# Crystals of space group Pmn2_1 that contain arsenic: Debye temperature, lattice parameter a and bulk modulus

This table lists the Debye temperature, lattice parameter a and bulk modulus of 7 crystals of space group Pmn2_1 that contain arsenic. The values were calculated with PET-OMat-S in UPET 0.3.1. The calculations did not produce the mean atomic mass. It was worked out from the formula.

| crystal | mean atomic mass (u) | elastic Debye temperature (K) | a (Å) | bulk modulus (GPa) |
|---|---|---|---|---|
| RuAsP | 69 | 498 | 2.97 | 162.2 |
| AlNi2As | 55 | 348 | 3.56 | 129.4 |
| Al2AsP | 40 | 449 | 3.97 | 74.0 |
| Ga2AsP | 61 | 361 | 3.97 | 66.4 |
| In2AsP | 84 | 260 | 4.29 | 52.6 |
| Ga2SbAs | 84 | 277 | 4.24 | 50.9 |
| In2SbAs | 107 | 209 | 4.54 | 42.2 |

RuAsP has a Debye temperature of 498 K. This is the highest Debye temperature in the table. In2SbAs has the lowest Debye temperature, at 209 K. In most cases, a higher Debye temperature goes with a smaller lattice parameter a. One exception can be seen when Al2AsP is compared with AlNi2As. Al2AsP has the higher Debye temperature, 449 K against 348 K. But its lattice parameter a is larger, 3.97 Å against 3.56 Å. In the series Al2AsP 449 K, Ga2AsP 361 K, In2AsP 260 K, one element is replaced by the next one down its group. Each step decreases the Debye temperature. The 4 crystals that contain phosphorus have a mean Debye temperature of 392 K. The other crystals have a mean Debye temperature of 278 K.